### Calculated density and volume per atom of crystals that contain niobium

The following 12 crystals that contain niobium are listed with their density and volume per atom, as calculated with rSCAN in the program VASP 6.6.1. Unlike the other columns, the mean atomic mass is not calculated but taken from the formula of each crystal.

```
crystal	structure	density (g/cm³)	volume per atom (Å³)	mean atomic mass (u)
NbAl5	P6_322	3.9	16.006	38
Sr2HfNbO6	P4/mmm	6.6	13.619	54
KNbO3	R3m	4.5	13.233	36
Ti3Nb3Al2C4	P-3m1	5.5	13.133	44
SrNbO3	cubic perovskite	5.8	13.122	46
NbMnAlCo	F-43m	7.6	12.844	58
TaNbNi6	Pmm2	10.8	11.985	78
TaNb3N4	C2	9.7	10.985	64
Hf3Nb2O10	I4/mmm	9.2	10.561	59
TiNb2N3	I4/mmm	7.4	10.312	46
Ti3Ta2Nb2N7	R3m	9.2	10.164	56
Ta2NbB6	R-3m	10.4	9.195	58
```

There is a tendency for a higher mean atomic mass to go with a higher density. The trend does not hold everywhere. Compared with Ti3Ta2Nb2N7, NbMnAlCo has a higher mean atomic mass (58 u against 56 u), but its density is lower (7.6 g/cm³ against 9.2 g/cm³). NbMnAlCo is less dense than Ti3Ta2Nb2N7 even though its atoms are heavier. The reason is the volume per atom, which is 12.844 Å³ for NbMnAlCo and 10.164 Å³ for Ti3Ta2Nb2N7. Since density is mean atomic mass divided by this volume, the larger volume outweighs the heavier atoms.

Not all of these crystals have necessarily been made. Such calculations cannot tell which can be, and some exist only on paper.